For each of 7 crystals that contain tungsten, the table gives density of states at the Fermi level and mean nearest-neighbour distance. Values are results of PBEsol calculations carried out with VASP.

| crystal | structure | DOS at the Fermi level (states/eV per atom) | mean nearest-neighbour distance (Å) |
|---|---|---|---|
| ReWO6 | P4/mmm | 0.169 | 1.88 |
| WC2 | P6_222 | 0.320 | 2.15 |
| AlW2N | P6_3/mmc | 0.482 | 2.32 |
| K2WCl6 | Fm-3m | 1.244 | 2.59 |
| TaAlW | P-6m2 | 0.617 | 2.67 |
| AlW3 | Fm-3m | 0.844 | 2.71 |
| WPb2 | P6_222 | 0.696 | 2.96 |

Of the crystals listed, WPb2 has the largest mean nearest-neighbour distance, at 2.96 Å, and ReWO6 the smallest, at 1.88 Å. There is a tendency for the density of states at the Fermi level to be higher in crystals whose mean nearest-neighbour distance is larger, with some exceptions. A counterexample is WPb2 against K2WCl6: its mean nearest-neighbour distance is larger (2.96 Å against 2.59 Å), but its density of states at the Fermi level of 0.696 states/eV per atom is lower than the 1.244 states/eV per atom of K2WCl6.